Here are 15 point defects in crystals that contain scandium, each with its distance to the site's neighbours, change in volume per atom and density of states near the Fermi level. The numbers come from calculations with r2SCAN, run in VASP 6.6.1.

```
crystal,crystal structure,defect,mean distance to neighbours (Å),change in volume (%),DOS within 0.4 eV of the Fermi level (states/eV per atom)
Sc5Si3,P6_3/mcm,"Zr-doped, cell of 32 atoms",3.2347,-0.318,0.596
Sc2Al,P6_3/mmc,8.33% In,3.1360,0.703,1.023
ScOs2,P6_3/mmc,8.33% Zr,3.0829,0.112,0.855
Mg2Sc,P6_3/mmc,25% Al,3.0819,-5.267,0.869
ThSc3As4,Pm-3m,"La-doped, cell of 32 atoms",2.8584,0.304,0.247
ScNi2,cubic Laves,"Ti-doped, cell of 24 atoms",2.8329,-1.120,0.804
ScRu,CsCl type,"Ta-doped, cell of 32 atoms",2.6995,-0.295,0.748
ScInCu2,Heusler,"Al-doped, cell of 32 atoms",2.6226,-1.207,0.334
Sc2C,CdI2 type,"P-doped, cell of 27 atoms",2.5038,3.007,0.768
YSc2N3,P-3m1,"O-doped, cell of 36 atoms",2.3393,-0.308,0.069
Sc3TiN4,Pm-3m,16.7% Cd,2.3313,3.790,0.169
ScN,rock salt,6.25% Hf,2.2168,-0.144,0.073
ScTaN2,P6_3/mmc,"C-doped, cell of 32 atoms",2.2075,0.576,0.140
Sc8CN3,R-3m,"Ta-doped, cell of 24 atoms",2.1707,-1.714,0.583
ScB2,P6/mmm,"Ga-doped, cell of 24 atoms",2.0105,4.881,0.291
```

- In most cases, the crystals with the higher density of states near the Fermi level also show the larger distance to the site's neighbours.
- Compare Ga-doped ScB2 with O-doped YSc2N3. The density of states near the Fermi level is 0.291 states/eV per atom for Ga-doped ScB2 and 0.069 states/eV per atom for O-doped YSc2N3. The distance to the site's neighbours is 2.0105 Å for Ga-doped ScB2 and 2.3393 Å for O-doped YSc2N3. So Ga-doped ScB2 has the higher density of states near the Fermi level but the smaller distance to the site's neighbours.
- The 5 crystals that contain nitrogen have a mean distance to the site's neighbours of 2.2531 Å. The others average 2.8063 Å.
- Zr-doped Sc5Si3 has the largest distance to the site's neighbours in the table. The smallest belongs to Ga-doped ScB2.